Crystals of space group Pmm2 compared by net spin moments per atom

For 10 crystals of space group Pmm2, the net spin moments per atom were calculated with WC, using GPAW 26.7.0. The results are collected in the table that follows. The atomic positions and cell shapes come from a prior relaxation at the PBEsol level. The mean atomic mass in the table is not a result of the calculations. It follows directly from the chemical formula.

| crystal | net moment per atom (μB) | mean atomic mass (u) |
|---|---|---|
| TiAlSb2O6 | 0.066 | 41.44 |
| Co7IrSi4 | 0.066 | 59.76 |
| CoNiSi2 | 0.070 | 43.45 |
| Ti2TaVO8 | 0.132 | 37.97 |
| VAuSeO | 0.172 | 85.72 |
| CoCuAg2 | 0.400 | 84.55 |
| MgVPBr | 0.742 | 46.53 |
| MnFeCoNi | 0.892 | 57.10 |
| HfFeCoNi | 0.901 | 87.99 |
| MnCoNi3Pt3 | 1.025 | 109.40 |

There is a general tendency for the net spin moment per atom to be larger where the mean atomic mass is higher. The tendency does not hold everywhere. For VAuSeO, the mean atomic mass is 85.72 u, above the 57.10 u of MnFeCoNi, but the net spin moment per atom of VAuSeO, 0.172 μB, is smaller than that of MnFeCoNi, 0.892 μB. Averaged over the 3 crystals that contain oxygen, the net spin moment per atom is 0.123 μB. For the remainder, the average is 0.585 μB.